Point defects in crystals that contain hydrogen: calculated defect formation energy and maximum gap near the Fermi level

Gathered in the table are 12 point defects in crystals that contain hydrogen, together with their defect formation energy and maximum gap near the Fermi level as calculated with VASP 6.6.1 using PBE.

```
crystal    crystal structure                               defect  defect formation energy (eV)  max. gap near the Fermi level (eV)
BaSrH4                P4/mmm  Sr-on-Ba antisite, cell of 24 atoms                          -0.1                                0.78
SrMg2FeH8              P-3m1  Fe-on-Mg antisite, cell of 36 atoms                           2.4                                0.88
NiH2SO5                 C2/c   S-on-Ni antisite, cell of 36 atoms                           4.2                                1.00
AgHF2                   R-3m          F vacancy, cell of 51 atoms                           3.8                                1.27
MgH2SeO5                C2/c  Se-on-Mg antisite, cell of 36 atoms                           7.5                                1.63
CaH2                    Pnma         Ca vacancy, cell of 23 atoms                           3.6                                2.46
CsRbH2                  R-3m  Rb-on-Cs antisite, cell of 28 atoms                           0.0                                2.58
RbKH2                   R-3m   K-on-Rb antisite, cell of 28 atoms                          -0.1                                3.15
MgMoH2O5                 P-1         Mg vacancy, cell of 35 atoms                           8.2                                3.45
LiHO                       –  Li vacancy, sheet, cell of 23 atoms                           4.9                                3.52
MgH2                    Pbcn    Li interstitial, cell of 25 atoms                           1.3                                3.54
LiMgH3                   R3c  Li-on-Mg antisite, cell of 70 atoms                           2.3                                3.91
```

The maximum gaps near the Fermi level do not follow the defect formation energies in any recognisable way across these crystals. The 4 crystals that contain oxygen have a mean defect formation energy of 6.2 eV, compared with 1.6 eV for the remainder. Only neutral defects are considered, and their energies are stated for atoms exchanged with the pure elements.